**Densities of states near the Fermi level of crystals of space group P6_3/mmc from calculation**

For this numerical experiment the densities of states near the Fermi level of 6 crystals of space group P6_3/mmc were calculated with LDA, using SIESTA 5.4.2, and the results are collected in the following table. The structures used here were not relaxed in the present calculations but had previously been relaxed with PBE. The mean atomic mass listed for each crystal follows from its formula alone and does not come from the calculations.

```json
[
  {"crystal": "Co", "DOS within 0.2 eV of the Fermi level (states/eV per atom)": 0.984, "mean atomic mass (u)": 58.9},
  {"crystal": "Ni2Ge", "DOS within 0.2 eV of the Fermi level (states/eV per atom)": 0.643, "mean atomic mass (u)": 63.3},
  {"crystal": "Pd2Ge", "DOS within 0.2 eV of the Fermi level (states/eV per atom)": 0.566, "mean atomic mass (u)": 95.2},
  {"crystal": "Pt2Ge", "DOS within 0.2 eV of the Fermi level (states/eV per atom)": 0.554, "mean atomic mass (u)": 154.3},
  {"crystal": "PbBiO2", "DOS within 0.2 eV of the Fermi level (states/eV per atom)": 0.486, "mean atomic mass (u)": 112.0},
  {"crystal": "AuPbO2", "DOS within 0.2 eV of the Fermi level (states/eV per atom)": 0.365, "mean atomic mass (u)": 109.0}
]
```

Crystals with a higher mean atomic mass tend to have a lower density of states near the Fermi level, although the trend is not strict. One pair that departs from this trend is Pt2Ge and AuPbO2. Although the mean atomic mass of Pt2Ge is higher (154.3 u compared with 109.0 u), its density of states near the Fermi level of 0.554 states/eV per atom is higher than the 0.365 states/eV per atom found for AuPbO2. Within the table, Co has the highest density of states near the Fermi level, at 0.984 states/eV per atom, while AuPbO2 has the lowest, at 0.365 states/eV per atom.